**Calculated density of states near the Fermi level, distance to the site's neighbours and change in volume per atom across point defects in crystals that contain tellurium**

We run VASP with r2SCAN+rVV10 on 10 point defects in crystals that contain tellurium and report their calculated density of states near the Fermi level, distance to the site's neighbours and change in volume per atom in the table.

\begin{tabular}{lrrrrr}
\hline
crystal & crystal structure & defect & DOS within 0.4 eV of the Fermi level (states/eV per atom) & mean distance to neighbours (Å) & change in volume (\%) \\
\hline
HfMoTe2S2 & P-6m2 & 12.5\% Bi & 0.442 & 3.2584 & 0.469 \\
PtTeSe & P3m1 & Br-doped, cell of 27 atoms & 0.310 & 2.7646 & 2.014 \\
GaGe2BiTe5 & P3m1 & 20\% Br & 0.269 & 3.2784 & 2.179 \\
TiMo3Te6Se2 & P3m1 & 11.1\% Sb & 0.383 & 3.0231 & 2.771 \\
Hf2TeSe2S & P3m1 & Sb-doped, cell of 24 atoms & 0.367 & 3.0510 & -1.211 \\
ScGe2BiTe5 & R3m & 25\% Al & 0.291 & 2.7338 & -1.332 \\
TaW3Te4Se4 & P3m1 & Sb-doped, cell of 36 atoms & 0.376 & 2.7602 & -0.404 \\
SiTe2 & CdI2 type & 11.1\% Au & 0.342 & 2.7685 & -0.213 \\
TiMoTe2Se2 & P3m1 & 12.5\% I & 0.508 & 2.7573 & -0.374 \\
ZrWTeSe3 & P-3m1 & 25\% In & 0.265 & 2.7301 & -0.058 \\
\hline
\end{tabular}

The density of states near the Fermi level reaches its maximum for TiMoTe2Se2 with 12.5% I (0.508 states/eV per atom) and its minimum for ZrWTeSe3 with 25% In (0.265 states/eV per atom). The density of states near the Fermi level does not follow the distance to the site's neighbours in any clear way here. The 3 crystals that contain molybdenum have a mean density of states near the Fermi level of 0.444 states/eV per atom, the others one of 0.317 states/eV per atom.